Calculated volume per atom, density and Fermi velocity for crystals of space group R-3m

Using VASP with LDA, the volume per atom, density and Fermi velocity of 6 crystals of space group R-3m were calculated, and they are listed in the following table. The mean atomic mass was not calculated with the method above. It follows from the chemical formula.

```
crystal,mean atomic mass (u),volume per atom (Å³),density (g/cm³),mean Fermi velocity (×10⁵ m/s)
Al2SbP,52,19.063,4.5,8.8
GaAlAs2,62,18.146,5.6,7.4
Al2AsP,40,16.775,4.0,7.2
ZnCu,64,11.943,9.0,11.5
ZnNi,62,11.268,9.1,4.5
Nb2CN,53,10.612,8.3,7.3
```

Crystals with a higher density mostly have a smaller volume per atom. Al2SbP and Al2AsP break the pattern. The density is 4.5 g/cm³ for Al2SbP and 4.0 g/cm³ for Al2AsP, yet the volume per atom of Al2SbP, 19.063 Å³, is larger than the 16.775 Å³ of Al2AsP. Compared with Al2AsP, the crystal Al2SbP has more volume per atom but still the higher density. Its average atomic mass of 52 u, against 40 u for Al2AsP, accounts for this.